# Crystals of space group P-6m2 that contain aluminium: longitudinal speed of sound, formation energy, density and elastic constant C13

The table lists the longitudinal speed of sound, formation energy, density and elastic constant C13 of 19 crystals of space group P-6m2 that contain aluminium, calculated with MACE-MPA-0 in MACE.

```
crystal	longitudinal speed of sound (km/s)	formation energy (eV/atom)	density (g/cm³)	C13 (GPa)
Sc2AlGaO6	8.31	-3.1287	4.3	126
Zr6AlSiC4	7.53	-0.7811	5.8	101
Y2ScAlO6	7.32	-3.5243	4.4	117
Nb6AlSiC4	7.28	-0.5709	6.8	166
Al2InCuO4	6.75	-2.2098	5.4	43
AlGaIn2O6	6.70	-2.1506	6.0	115
AlCo2Ni	6.21	-0.0697	7.3	106
AlGaMo4C2	6.17	-0.1778	7.9	134
LiAl7	5.98	-0.0059	2.5	45
Al2Ni3Cu	5.95	-0.4121	6.8	61
AlGaAg2O4	5.94	-1.7274	6.5	67
Al9Ni	5.80	-0.0776	3.2	57
ZrTaAlC	5.72	-0.6203	8.2	90
Hf6AlSiC4	5.68	-0.8690	10.9	109
TaAlCo6	5.37	-0.1809	9.8	118
ScAlBi2O6	5.24	-2.2787	6.9	107
HfTaAlC	5.21	-0.6376	10.7	99
AlCu6Rh	4.88	-0.0785	8.4	93
Th2AlAu3	3.36	-0.6620	13.0	76
```

Sc2AlGaO6 has the highest longitudinal speed of sound, 8.31 km/s, while Th2AlAu3 has the lowest, 3.36 km/s. Across the table, the longitudinal speed of sound tends to be lower in crystals whose density is higher. Compare Nb6AlSiC4 and Al9Ni: the density is 6.8 g/cm³ for Nb6AlSiC4 and 3.2 g/cm³ for Al9Ni, while the longitudinal speed of sound is 7.28 km/s and 5.80 km/s. So the crystal with the higher density here has the higher longitudinal speed of sound. The same holds for Zr6AlSiC4 and LiAl7: although the density of Zr6AlSiC4 is higher, at 5.8 g/cm³ against 2.5 g/cm³ for LiAl7, the longitudinal speed of sound of Zr6AlSiC4 is higher, at 7.53 km/s against 5.98 km/s. Splitting the table gives a mean longitudinal speed of sound of 6.96 km/s for the 3 crystals that contain scandium and 5.91 km/s for all others.